We calculated the density of states near the Fermi level and substitution energy of 10 point defects in crystals that contain palladium with LDA in VASP and list the results below.

| crystal | crystal structure | defect | DOS within 0.4 eV of the Fermi level (states/eV per atom) | substitution energy (eV) |
|---|---|---|---|---|
| Pd | fcc | Sb-doped, cell of 27 atoms | 1.439 | -2.1 |
| AuPd | R-3m | Hg-doped, cell of 32 atoms | 0.599 | -0.3 |
| PdTeSe | P3m1 | Cl-doped, cell of 27 atoms | 0.426 | -0.3 |
| Co2Pd | CdI2 type | Fe-doped, cell of 27 atoms | 1.083 | 0.0 |
| PdPtSi2 | Pmn2_1 | Ge-doped, cell of 32 atoms | 0.268 | 0.3 |
| Co3Pd | Pmm2 | In-doped, cell of 32 atoms | 1.031 | 0.4 |
| LaPd2Sb2 | P4/nmm | Sr-doped, cell of 30 atoms | 0.399 | 0.5 |
| ZnBe4Pd | F-43m | In-doped, cell of 24 atoms | 0.145 | 0.9 |
| NiPdSi | P-62m | Sn-doped, cell of 27 atoms | 0.237 | 1.2 |
| CoPdIr2Si8 | Cmmm | Cu-doped, cell of 24 atoms | 0.229 | 1.9 |

Ordered by density of states near the Fermi level, the crystals fall roughly into the reverse order of substitution energy. One departure from this trend concerns In-doped Co3Pd and Cl-doped PdTeSe. Although the density of states near the Fermi level of In-doped Co3Pd is higher (1.031 states/eV per atom versus 0.426 states/eV per atom), its substitution energy is higher (0.4 eV versus -0.3 eV). Each defect is neutral, and its energy counts atoms as exchanged with the pure elements.